Calculations with PBE+U in VASP 6.6.1 were made for 11 crystals of space group R-3m, and the net spin moment per atom and band gap on the k-point mesh obtained from them are listed below. Gaps under 0.1 eV are given as zero.

```
crystal      net moment per atom (μB)  gap on the k-point mesh (eV)
K2BaCo2F8                       0.462                          3.63
Li5Cr4CoO10                     0.600                          2.17
Cs2Fe3SnF12                     0.667                          1.78
Li3MnFe3O8                      0.800                          1.71
Eu2Re15Ge2                      0.743                          0.00
Cd2FeNi3O8                      0.571                          0.00
Zn2CrNi3O8                      0.429                          0.00
Ba5Nb4MnO15                     0.219                          0.00
Mn6InO8                         1.800                          0.00
Eu2Zn11Cd6                      0.000                          0.00
Cs2Cr3CuF12                     0.500                          0.00
```

The net spin moment per atom ranged from 0.000 μB for Eu2Zn11Cd6 to 1.800 μB for Mn6InO8. The net spin moment per atom and the band gap on the k-point mesh did not show any clear connection here. For the 3 crystals that contain manganese, the mean net spin moment per atom was 0.940 μB. For the rest of the table it was 0.496 μB.